### Work function and density of states near the Fermi level of films with (11-20) faces from calculation

For 20 films with (11-20) faces I calculated the work function and density of states near the Fermi level with r2SCAN+SOC, running the calculations in the unnamed code. The results are in the table that follows. For the structures themselves I relied on a prior relaxation with r2SCAN.

| crystal | crystal structure | film | work function (eV) | DOS within 0.2 eV of the Fermi level (states/eV per atom) |
|---|---|---|---|---|
| Ti2GaC(11-20) | P6_3/mmc | 4.6 Å | 3.66 | 0.68 |
| NbGe2(11-20) | P6_222 | 8.2 Å | 4.24 | 0.45 |
| Sc2BiP(11-20) | P6_3/mmc | 9.4 Å | 4.02 | 0.58 |
| ScTe(11-20) | NiAs type | 10.1 Å | 3.34 | 0.76 |
| NbN(11-20) | WC type | 10.3 Å | 4.11 | 0.44 |
| SrPdP(11-20) | P6_3/mmc | 8.2 Å | 3.53 | 0.63 |
| V2Ru3Ge2(11-20) | R3m | 4.1 Å | 4.48 | 0.74 |
| Ta6Nb(11-20) | R-3 | 12.3 Å | 4.21 | 1.35 |
| Al3Cu3Ag(11-20) | R3m | 6.9 Å | 4.21 | 0.35 |
| NbWCN(11-20) | P3m1 | 8.7 Å | 4.38 | 0.47 |
| Al4CuPt(11-20) | R-3m | 8.2 Å | 4.52 | 0.39 |
| ZrTa2C3(11-20) | P-3m1 | 9.6 Å | 3.63 | 0.34 |
| SrPt2Si(11-20) | P6_222 | 7.2 Å | 3.75 | 0.49 |
| ScInCu(11-20) | P6_3/mmc | 4.5 Å | 4.18 | 0.98 |
| MoB2(11-20) | P6/mmm | 7.5 Å | 5.25 | 0.64 |
| ThCu2(11-20) | P6/mmm | 10.8 Å | 3.71 | 0.81 |
| Zr3NbC2N2(11-20) | R-3m | 6.4 Å | 3.22 | 0.45 |
| RuMo(11-20) | WC type | 5.5 Å | 4.36 | 1.04 |
| AgSnBi(11-20) | R-3m | 9.0 Å | 4.42 | 0.44 |
| TaSi2(11-20) | P6_222 | 4.0 Å | 4.62 | 0.57 |

The work function and the density of states near the Fermi level do not appear to be related in any clear way here. NbGe2(11-20) and Ta6Nb(11-20) have nearly the same work function, 4.24 eV and 4.21 eV, but clearly different densities of states near the Fermi level: 0.45 states/eV per atom and 1.35 states/eV per atom. I find the highest density of states near the Fermi level for Ta6Nb(11-20), 1.35 states/eV per atom, and the lowest for ZrTa2C3(11-20), 0.34 states/eV per atom.